### Results on band gaps for crystals of space group P3m1

Calculations with HSE06 in VASP 6.6.1 have now been completed for 9 crystals of space group P3m1, and the table presents the resulting band gaps. The structures used here were relaxed beforehand with PBEsol. The column for mean atomic mass requires no calculation, since it is determined by the formula.

```
crystal,band gap (eV),mean atomic mass (u)
ScB2N3,2.5,18.1
Al2Ga2AsP3,2.2,45.2
GaAl3As4,2.0,56.3
Zn2Pb2Te2SeS,1.1,113.9
Cd2HgTe3,0.8,134.7
GaInSbP,0.7,84.3
Al2GaSb2As,0.3,73.7
MgCdNF,0.2,42.4
Al2Ga4P3N3,0.0,39.0
```

Within this set of crystals, the mean atomic mass gives no reliable indication of the band gap. The band gap ranges from 0.0 eV for Al2Ga4P3N3 to 2.5 eV for ScB2N3.